Computed density, minimum optical phonon frequency, shear modulus and Poisson's ratio for a set of crystals of space group C2

What follows is a table of 9 crystals of space group C2 together with their density, minimum optical phonon frequency, shear modulus and Poisson's ratio, each value calculated with PET-MAD-S 1.6+D3(BJ) in UPET.

```
crystal	density (g/cm³)	min. optical phonon at Γ (cm⁻¹)	shear modulus (GPa)	Poisson's ratio
Nb4As3P	7.725	124.6	95.00	0.2579
Ga3In2N5	6.604	140.1	83.05	0.2903
Y2Sc2GaInN6	6.013	89.5	58.41	0.3397
Ga3In2As5	5.503	73.2	34.57	0.2626
BiSbBr6	4.912	33.6	7.08	0.2681
Ga2Cu2SeS3	4.812	64.2	31.87	0.3200
Sc2In2As3F3	4.625	49.8	16.87	0.3386
Ga3In2P5	4.492	89.7	42.20	0.2637
TiCdCl6	3.093	40.0	7.91	0.2788
```

Comparing the columns shows that a higher shear modulus mostly accompanies a higher minimum optical phonon frequency, even if the pattern has exceptions. One exception is Ga3In2N5 compared with Nb4As3P. Although the minimum optical phonon frequency of Ga3In2N5 is higher, at 140.1 cm⁻¹ against 124.6 cm⁻¹, its shear modulus of 83.05 GPa is lower than the 95.00 GPa of Nb4As3P. Of the crystals in the table, Ga3In2N5 has the highest minimum optical phonon frequency, at 140.1 cm⁻¹, and BiSbBr6 the lowest minimum optical phonon frequency, at 33.6 cm⁻¹.